# Computed values: defect formation energy and outward shift of the neighbours of arsenic vacancies

Here we look at 7 arsenic vacancies. For each one, the table gives the defect formation energy and outward shift of the neighbours as calculated with PBE using Quantum ESPRESSO.

| crystal | crystal structure | defect | defect formation energy (eV) | mean outward shift of neighbours (Å) |
|---|---|---|---|---|
| ZrAs | P6_3/mmc | As vacancy (site 2 of 2), cell of 31 atoms | 3.7 | 0.084 |
| SrMn2As2 | P-3m1 | As vacancy, −1.6% biaxial strain in the (0001) plane, cell of 29 atoms | 3.4 | −0.132 |
| AlIn2AsP2 | Imm2 | As vacancy, cell of 29 atoms | 3.3 | −0.095 |
| AlInAs2 | P-4m2 | As vacancy, +2% biaxial strain in the (001) plane, cell of 31 atoms | 3.1 | −0.067 |
| Ga3As2P | P3m1 | As vacancy (site 2 of 2), cell of 23 atoms | 2.9 | −0.140 |
| Ga2InAs3 | Imm2 | As vacancy (next to 2 Ga and 2 In), cell of 29 atoms | 2.4 | −0.243 |
| In3AsN2 | P6_3mc | As vacancy, cell of 35 atoms | −0.4 | −0.279 |

As a general pattern, the outward shift of the neighbours tends to be larger where the defect formation energy is higher. Some crystals may not follow it. Looking closely, the As vacancy in SrMn2As2 and the As vacancy in AlInAs2 do not fit the pattern. The defect formation energy is 3.4 eV for the As vacancy in SrMn2As2 and 3.1 eV for the As vacancy in AlInAs2, while the outward shift of the neighbours is −0.132 Å for the As vacancy in SrMn2As2 and −0.067 Å for the As vacancy in AlInAs2, so the outward shift of the neighbours of the As vacancy in SrMn2As2 is smaller. If we average separately, the 4 crystals that contain indium reach a mean outward shift of the neighbours of −0.171 Å, and the rest reach −0.063 Å. Among these crystals, the As vacancy in ZrAs has the largest outward shift of the neighbours (0.084 Å). The smallest value, −0.279 Å, is found for the As vacancy in In3AsN2. Keep in mind that the defects are neutral and that their energies are given for exchange of atoms with the pure elements.